We ran PBEsol calculations in VASP for 8 crystals of space group Pm-3n. The table shows the resulting minimum optical phonon frequency, formation energy, Young's modulus and lattice parameter a.

```
crystal	min. optical phonon at Γ (cm⁻¹)	formation energy (eV/atom)	Young's modulus (GPa)	a (Å)
V3Pt	92.52	-0.45	278	4.7541
AgMo3	104.70	0.37	186	4.9862
V3Au	85.96	-0.09	204	4.8076
GaMo3	143.25	-0.19	327	4.9159
Mo3Si	146.17	-0.37	356	4.8626
Nb3Rh	108.42	-0.28	244	5.1054
AlMo3	161.82	-0.24	331	4.9240
V3Sb	110.47	-0.26	230	4.8737
```

The Young's modulus and the minimum optical phonon frequency mostly go together: a higher Young's modulus usually means a higher minimum optical phonon frequency. Compare V3Pt and V3Sb. V3Pt has a higher Young's modulus (278 GPa, against 230 GPa for V3Sb), but a lower minimum optical phonon frequency (92.52 cm⁻¹, against 110.47 cm⁻¹). The 4 crystals that contain molybdenum have a mean Young's modulus of 300 GPa. For the others, the mean is 239 GPa. Of all crystals here, Mo3Si has the highest Young's modulus (356 GPa) and AgMo3 the lowest Young's modulus (186 GPa).